The table holds calculated surface energy and mean nearest-neighbour distance. It covers 13 films that contain nickel. The method is PET-OMat-S, and the program is UPET 0.3.1.

| crystal | crystal structure | film | surface energy (J/m²) | mean nearest-neighbour distance (Å) |
|---|---|---|---|---|
| NiPt(110) | P4/mmm | 9.5 Å | 2.13 | 2.607 |
| Ni3Sb(100) | Pmmn | 8.6 Å | 1.18 | 2.559 |
| FeNiTe2(11-20) | P-3m1 | 3.9 Å | 0.14 | 2.537 |
| Fe2NiPt(110) | Pmmm | 8.5 Å | 1.87 | 2.502 |
| Ni5Pt(110) | Pmmm | 8.4 Å | 1.84 | 2.472 |
| NiCu4(001) | C2/m | 5.4 Å | 1.68 | 2.456 |
| HfNiSi2(100) | Pmn2_1 | 7.7 Å | 1.33 | 2.438 |
| Fe2CoNi(001) | Cmcm | 6.1 Å | 2.10 | 2.426 |
| AlNi(001) | P2_13 | 11.6 Å | 1.87 | 2.408 |
| NiCu(10-10) | R-3m | 3.6 Å | 2.05 | 2.407 |
| Ni2Cu(100) | I4/mmm | 4.9 Å | 2.21 | 2.406 |
| NiRuSi4(100) | C2/m | 18.6 Å | 1.23 | 2.347 |
| NiS2(001) | Pa-3 | 8.3 Å | 0.23 | 2.171 |

Knowing the mean nearest-neighbour distance of a crystal here says little about its surface energy.